Calculations with PBE in GPAW gave gap between filled and empty levels and outward shift of the neighbours for 18 tellurium vacancies. The results are listed below.

```
crystal      crystal structure                                                                 defect  gap between filled and empty levels (eV)  mean outward shift of neighbours (Å)
SrLi3GaTe4               P-43m                                           Te vacancy, cell of 35 atoms                                       0.7                                  0.45
HfTeS                        –                                    Te vacancy, sheet, cell of 35 atoms                                       0.0                                  0.35
Ge2Sb2Te5                   Cm                             Te vacancy (site 4 of 5), cell of 35 atoms                                       0.0                                  0.15
KNaTe                     Pnma                                           Te vacancy, cell of 23 atoms                                       0.6                                 -0.01
BiSbTe2Se                    –                     Te vacancy (next to 3 Sb), sheet, cell of 34 atoms                                       0.4                                 -0.06
Bi3SbTe3Se3                  –                     Te vacancy (next to 3 Bi), sheet, cell of 19 atoms                                       0.2                                 -0.06
MoTe2                        –                                    Te vacancy, sheet, cell of 35 atoms                                       0.8                                 -0.06
GeBi2Te4                     –            Te vacancy (next to 3 Bi and 3 Ge), sheet, cell of 27 atoms                                       0.1                                 -0.06
GeBiSbTe4                    –            Te vacancy (next to 3 Bi and 3 Ge), sheet, cell of 27 atoms                                       0.1                                 -0.07
Pt2TeSe3                     –                                    Te vacancy, sheet, cell of 23 atoms                                       0.2                                 -0.08
GeBi2Te2Se2                  –                      Te vacancy (6-fold site), sheet, cell of 27 atoms                                       0.2                                 -0.08
InBi2SbTe6                   –      Te vacancy (next to 4 Bi, 1 In and 1 Sb), sheet, cell of 19 atoms                                       0.0                                 -0.08
Bi4Te3Se3                    –                      Te vacancy (3-fold site), sheet, cell of 19 atoms                                       0.5                                 -0.09
Ge2TeS                      Pm  Te vacancy, +0.8% biaxial strain in the (001) plane, cell of 31 atoms                                       0.4                                 -0.10
Cd5HgTe3S3                  Pm                             Te vacancy (site 2 of 3), cell of 23 atoms                                       0.4                                 -0.14
Ga2TeSe                      –                      Te vacancy (site 3 of 3), sheet, cell of 35 atoms                                       1.2                                 -0.15
Ge7Te4SeS2                  Cm                             Te vacancy (site 4 of 4), cell of 41 atoms                                       0.3                                 -0.19
Ga7Te10                    R32                             Te vacancy (site 3 of 5), cell of 33 atoms                                       0.0                                 -0.42
```

The Te vacancy in SrLi3GaTe4 has the largest outward shift of the neighbours in the table, 0.45 Å. The smallest outward shift of the neighbours belongs to the Te vacancy in Ga7Te10, with -0.42 Å. In this table, the outward shift of the neighbours does not follow the gap between filled and empty levels in any clear way.